## Lattice parameter c and volume per atom of crystals of the NiAs type

For 10 crystals of the NiAs type, the lattice parameter c and volume per atom given below were calculated with LDA, using SIESTA 5.4.2.

```
crystal  c (Å)  volume per atom (Å³)
MnSi      7.00                 11.00
AlNi      7.61                 11.78
CuS       5.15                 13.90
AlP       5.72                 15.74
AlAg      8.72                 15.85
SiGe      5.91                 17.54
HfSi      6.58                 18.96
ZrSi      6.78                 19.66
PtBi      5.44                 22.44
SnSe      7.49                 26.61
```

The volume per atom ranges from 11.00 Å³ for MnSi to 26.61 Å³ for SnSe. For these crystals, the volume per atom and the lattice parameter c appear unrelated.